**Calculated density and volume per atom of crystals that contain aluminium**

For 9 crystals that contain aluminium, density and volume per atom were computed with SIESTA at the PBEsol level and are collected below.

| crystal | structure | density (g/cm³) | volume per atom (Å³) |
|---|---|---|---|
| AlIn3As4 | P-43m | 5.149 | 27.1 |
| LuAlO3 | P2_1/m | 7.395 | 11.2 |
| AlCu | P-1 | 5.463 | 13.8 |
| AlCu3 | Cu3Au type | 7.507 | 12.0 |
| AlGa | P4/mmm | 4.786 | 16.8 |
| AlGa2InAsP3 | Ima2 | 4.145 | 22.5 |
| LaAlO3 | P3m1 | 5.503 | 12.9 |
| AlGa | R-3m | 4.785 | 16.8 |
| TiTaAl9Mo | Fmm2 | 5.128 | 15.3 |

In general, density falls as volume per atom rises in this set. Compared with AlGa (R-3m), AlIn3As4 has a larger volume per atom (27.1 Å³ versus 16.8 Å³) and yet a higher density (5.149 g/cm³ versus 4.785 g/cm³). AlIn3As4 is denser than AlGa (R-3m) despite its larger volume per atom because its atoms are heavier on average, 83.9 u against 48.4 u. Density is mean atomic mass divided by volume per atom, so the heavier atoms account for the difference. Among all entries, AlCu3 has the highest density at 7.507 g/cm³, while AlGa2InAsP3 has the lowest at 4.145 g/cm³. Among the 3 crystals that contain gallium, the mean density is 4.572 g/cm³. For all others it is 6.024 g/cm³.